Using VASP with LAK, we obtained the distance to the site's neighbours, change in volume per atom and maximum gap near the Fermi level of 8 point defects in crystals that contain germanium, listed below.

```
crystal	crystal structure	defect	mean distance to neighbours (Å)	change in volume (%)	max. gap near the Fermi level (eV)
Si3Ge4Sn3	Cm	Al-doped, cell of 30 atoms	2.619	0.723	0.33
Si7Ge	P-43m	As-doped, cell of 32 atoms	2.444	-0.376	0.77
SiGe	Imm2	Bi-doped, cell of 32 atoms	2.696	2.572	0.42
Ge3N4	P6_3/m	16.7% Ag	2.103	1.547	0.77
Si6Ge5C	Cm	20% P	2.313	-3.491	0.85
Si6Ge5Sn	P3m1	5.56% Ga	2.482	0.405	0.49
GeSn3O8	P2	Sb-doped, cell of 24 atoms	2.027	1.861	1.68
SiGe3O8	Cmmm	Bi-doped, cell of 24 atoms	2.147	7.846	0.98
```

The distance to the site's neighbours and the maximum gap near the Fermi level broadly move in opposite directions: where the distance to the site's neighbours is larger, the maximum gap near the Fermi level is mostly smaller. For Si6Ge5C with 20% P and Ge3N4 with 16.7% Ag the pattern is reversed: Si6Ge5C with 20% P leads in distance to the site's neighbours (2.313 Å against 2.103 Å), yet its maximum gap near the Fermi level is larger (0.85 eV against 0.77 eV). The maximum gap near the Fermi level is largest for Sb-doped GeSn3O8 (1.68 eV) and smallest for Al-doped Si3Ge4Sn3 (0.33 eV).